## Computed density, formation energy, entropy at 298 K and heat capacity at 300 K for crystals of three elements

The following table gives density, formation energy, entropy at 298 K and heat capacity at 300 K for 14 crystals of three elements. The values were obtained with PBEsol, as implemented in VASP.

| crystal | structure | density (g/cm³) | formation energy (eV/atom) | entropy at 298 K (J/(K·mol of atoms)) | isobaric heat capacity at 300 K (J/(K·mol of atoms)) |
|---|---|---|---|---|---|
| TiAlAu2 | Heusler | 12.02 | -0.48 | 43.6 | 24.9 |
| In3AsP2 | I-4m2 | 5.06 | -0.19 | 34.6 | 23.1 |
| SnPb2S3 | P-3m1 | 6.96 | -0.52 | 43.9 | 25.3 |
| Y4CuIr3 | Im-3m | 10.60 | -0.66 | 40.6 | 24.8 |
| Cd3HgS4 | Cm | 5.53 | -0.51 | 38.3 | 23.2 |
| ZnCd3Se4 | Cm | 5.59 | -0.57 | 41.9 | 24.0 |
| MgTi3B8 | P6/mmm | 4.10 | -0.84 | 9.5 | 14.9 |
| LiIn2Rh | Heusler | 8.49 | -0.44 | 35.2 | 24.1 |
| InBN2 | I-42d | 6.67 | -0.40 | 13.1 | 15.1 |
| YGaN2 | P-4m2 | 5.37 | -0.91 | 21.0 | 19.7 |
| La4Bi3Sb | Pm-3m | 7.78 | -1.10 | 46.2 | 24.8 |
| RbScSe2 | R-3m | 4.48 | -1.60 | 38.8 | 24.5 |
| LiIn2Ir | Heusler | 10.63 | -0.34 | 36.4 | 24.1 |
| Ta4AsP3 | C2 | 11.67 | -0.90 | 25.8 | 22.1 |

The heat capacity at 300 K ranges from 14.9 J/(K·mol of atoms) for MgTi3B8 to 25.3 J/(K·mol of atoms) for SnPb2S3. The heat capacity at 300 K and the entropy at 298 K tend to rise together: a higher heat capacity at 300 K usually comes with a higher entropy at 298 K. LiIn2Rh and Cd3HgS4 run against this tendency. The heat capacity at 300 K is 24.1 J/(K·mol of atoms) for LiIn2Rh and 23.2 J/(K·mol of atoms) for Cd3HgS4, but the entropy at 298 K of LiIn2Rh, 35.2 J/(K·mol of atoms), is lower than that of Cd3HgS4, 38.3 J/(K·mol of atoms).